Calculated ionisation energy and electron affinity for films that contain hafnium

The table below gives the ionisation energy and electron affinity of 12 films that contain hafnium, as calculated with HSE06@PBE in GPAW 26.7.0. The crystal structures had been relaxed with r2SCAN before these calculations were made.

```
crystal         crystal structure    film  ionisation energy (eV)  electron affinity (eV)
HfSnO4(110)                I4_1md   4.8 Å                     9.0                     5.0
HfSiO4(010)                  Cmmm  16.4 Å                     8.3                     4.9
HfMoO5(010)                    Cm   5.7 Å                     8.0                     3.9
ZrHfO4(001)               P-42_1m  12.9 Å                     6.9                     1.4
ZrHfS4(100)                 I-4m2  10.1 Å                     6.7                     4.7
HfMoN2O2(110)                C2/m   3.7 Å                     6.6                     3.7
Sr2HfSiO6(110)              Fm-3m  10.9 Å                     6.3                     3.4
HfSe2(001)                 P2_1/c   9.9 Å                     5.7                     3.9
K4HfCS6(010)                 Imm2  11.3 Å                     5.5                     2.7
Y2HfO5(001)                  Cmcm   5.4 Å                     5.2                     1.3
HfO2(010)                  P2_1/c   7.7 Å                     5.0                     1.6
HfSiC2(11-20)                P3m1   8.4 Å                     4.2                     2.2
```

A tendency can be seen for the ionisation energy to be higher where the electron affinity is larger. Against this tendency, HfSe2(001) has a larger electron affinity than ZrHfO4(001) (3.9 eV against 1.4 eV) and still a lower ionisation energy (5.7 eV against 6.9 eV). The ionisation energy is highest for HfSnO4(110) (9.0 eV) and lowest for HfSiC2(11-20) (4.2 eV).